Computed minimum direct gap, ionisation energy and electron affinity: films that contain zinc

Below are minimum direct gap, ionisation energy and electron affinity of 7 films that contain zinc, all computed with HSE06 using VASP. Prior to these runs, each structure was relaxed with PBEsol.

| crystal | crystal structure | film | minimum direct gap (eV) | ionisation energy (eV) | electron affinity (eV) |
|---|---|---|---|---|---|
| Sr2Zn2AsPF2(100) | – | 8 Å, P at the surface | 1.831 | 3.99 | 2.16 |
| Ca2ZnN2(110) | I4/mmm | 10.0 Å | 1.991 | 4.14 | 2.27 |
| ZnSnAs2(110) | I-42d | 8.3 Å | 1.459 | 5.23 | 4.21 |
| MgZnHg3Te5(100) | Imm2 | 9.1 Å | 1.723 | 5.55 | 3.83 |
| ZnCdHgSe3(11-20) | P3m1 | 6.3 Å | 2.172 | 6.10 | 3.93 |
| Zn2TeS(11-20) | P3m1 | 6.1 Å | 3.176 | 6.16 | 3.12 |
| ZnGeN2(010) | Pna2_1 | 12.8 Å | 2.930 | 6.84 | 3.91 |

A larger minimum direct gap mostly goes with a higher ionisation energy. One case against the tendency is Sr2Zn2AsPF2(100) versus ZnSnAs2(110): minimum direct gap 1.831 eV against 1.459 eV, but ionisation energy 3.99 eV against 5.23 eV, so the ionisation energy of Sr2Zn2AsPF2(100) is lower. The highest ionisation energy belongs to ZnGeN2(010) (6.84 eV), the lowest to Sr2Zn2AsPF2(100) (3.99 eV).